The following table gives calculated values of Poisson's ratio, longitudinal speed of sound, transverse speed of sound and shear modulus for 10 crystals of space group Amm2 that contain copper. All calculations used PET-OMAD-S and were run in UPET 0.3.1.

| crystal | Poisson's ratio | longitudinal speed of sound (km/s) | transverse speed of sound (km/s) | shear modulus (GPa) |
|---|---|---|---|---|
| Sc3Cu2AuSi3 | 0.23 | 5.82 | 3.42 | 74.93 |
| Sc3CuAu2Si3 | 0.26 | 5.24 | 2.97 | 67.65 |
| TiNbCu4 | 0.38 | 5.01 | 2.22 | 40.87 |
| La2Al4Cu3Ag3 | 0.30 | 4.58 | 2.43 | 40.70 |
| Nb3Cu2TeS6 | 0.31 | 4.93 | 2.58 | 36.69 |
| Cu5AuSn2 | 0.37 | 3.81 | 1.73 | 31.81 |
| Cu8SbAs3 | 0.38 | 4.27 | 1.86 | 28.65 |
| ZrTiCu2 | 0.40 | 4.67 | 1.88 | 25.35 |
| Y3Mg3CuAg2 | 0.33 | 3.95 | 1.98 | 20.37 |
| CdCu2SnTeSe3 | 0.35 | 3.70 | 1.78 | 18.77 |

A higher shear modulus mostly goes with a higher longitudinal speed of sound in this table. Compare Cu5AuSn2 and ZrTiCu2: the shear modulus is 31.81 GPa for Cu5AuSn2 and 25.35 GPa for ZrTiCu2, so Cu5AuSn2 has the higher shear modulus. Its longitudinal speed of sound, however, is lower: 3.81 km/s against 4.67 km/s.

Reading down the shear modulus column, the highest value is that of Sc3Cu2AuSi3, 74.93 GPa, and the lowest value is that of CdCu2SnTeSe3, 18.77 GPa. Of the crystals in the table, 3 contain gold. Their mean shear modulus is 58.13 GPa, against 30.20 GPa for the others.